## Electron affinity and band gap in single layers

Below are 16 single layers. For each, the electron affinity and band gap are given. The values come from WC calculations in GPAW. The crystal structures were relaxed beforehand with a different method, r2SCAN.

```
crystal   electron affinity (eV)  band gap (eV)
GeAs                        3.60          1.553
Bi2Te3                      4.32          0.977
AlTe                        3.21          1.874
CdBr2                       4.00          3.238
Sc2Sn2S5                    5.49          0.200
ZrHfO4                      3.76          4.290
Sb2Te3                      4.24          0.646
PbBr2                       4.34          2.625
ZrSn2S6                     5.73          0.927
SiAs                        3.54          1.815
CdPb2Br6                    3.97          2.913
Sc2Pb2S5                    5.63          0.581
Sc2Ge2S5                    5.14          0.946
Cd2PbBr6                    3.70          3.220
ZrHfSe4                     5.17          0.428
ZrHfS4                      5.38          1.062
```

The band gap is largest for ZrHfO4, 4.290 eV, and smallest for Sc2Sn2S5, 0.200 eV. There is a negative tendency. Where the band gap is larger, the electron affinity is mostly smaller. Not every pair fits. For CdBr2 the band gap is 3.238 eV and the electron affinity is 4.00 eV. For SiAs they are 1.815 eV and 3.54 eV. The electron affinity of CdBr2 is larger, although its band gap is larger. The tendency also fails for ZrHfO4 compared with AlTe. ZrHfO4 has the larger band gap (4.290 eV against 1.874 eV). Its electron affinity is nevertheless larger (3.76 eV against 3.21 eV). The mean band gap is 3.124 eV for the 3 crystals that contain cadmium, and 1.379 eV for the rest.